I ran HSE06@PBE calculations in GPAW for 14 crystals that contain selenium, and the table collects the resulting band gaps. I used crystal structures that had already been relaxed with PBE. The mean atomic mass is not a result of the calculations. I read it off the formula.

```
crystal	structure	band gap (eV)	mean atomic mass (u)
Cd4PbSe5	Imm2	1.698	105.2
ZnPb2SeS2	P3m1	1.123	103.8
ZnSn5Se6	R3	0.557	94.4
Cs2Se5	P2_12_12_1	1.906	94.4
Cd2SeS	Ima2	1.468	84.0
ZnCd3SeS3	P3m1	1.972	72.2
K3SbSe4	R3c	2.322	69.4
Ge4Se5S3	C2	2.725	65.1
Sn4SeS7	R3m	1.715	64.9
Mg3ZnSe4	P-43m	2.982	56.8
Zn4SeS3	Cm	2.731	54.6
Zn6SeS5	P3m1	2.517	52.6
Zr2SeO3	Pmm2	2.547	51.6
Ge3SeS5	C2	3.081	50.8
```

The mean atomic mass and the band gap largely move against each other: the higher the one, the smaller the other, as a rule. The tendency does not hold for Mg3ZnSe4 compared with Zr2SeO3. Although the mean atomic mass of Mg3ZnSe4 is higher (56.8 u against 51.6 u), its band gap, 2.982 eV, is larger than the 2.547 eV of Zr2SeO3.